## Point defects in crystals that contain titanium: defect formation energy and density of states near the Fermi level

The defect formation energy and density of states near the Fermi level given here for 7 point defects in crystals that contain titanium are computed values. They come from PBEsol calculations carried out with ABINIT.

```
crystal    crystal structure                                                defect  defect formation energy (eV)  DOS within 0.4 eV of the Fermi level (states/eV per atom)
TiWBSe                 P-6m2                          Ti vacancy, cell of 31 atoms                           4.2                                                       0.36
TiPt                    Pmma                          Pt vacancy, cell of 31 atoms                           1.4                                                       1.02
TiAl                 WC type                          Ti vacancy, cell of 35 atoms                           1.8                                                       1.03
Ti4AlGaC2              P-6m2                   Ti-on-Al antisite, cell of 32 atoms                           1.3                                                       0.51
TiAl2                   Cmcm  Al vacancy (next to 8 Al and 4 Ti), cell of 35 atoms                           1.8                                                       0.74
TiNbH4                  R-3m                   Nb-on-Ti antisite, cell of 24 atoms                           0.8                                                       0.36
TiSi2                   Fddd                          Si vacancy, cell of 35 atoms                           1.9                                                       0.45
```

The data give no sign of a systematic connection between defect formation energy and density of states near the Fermi level. All defects are neutral. Their energies refer to atoms exchanged with the pure elements.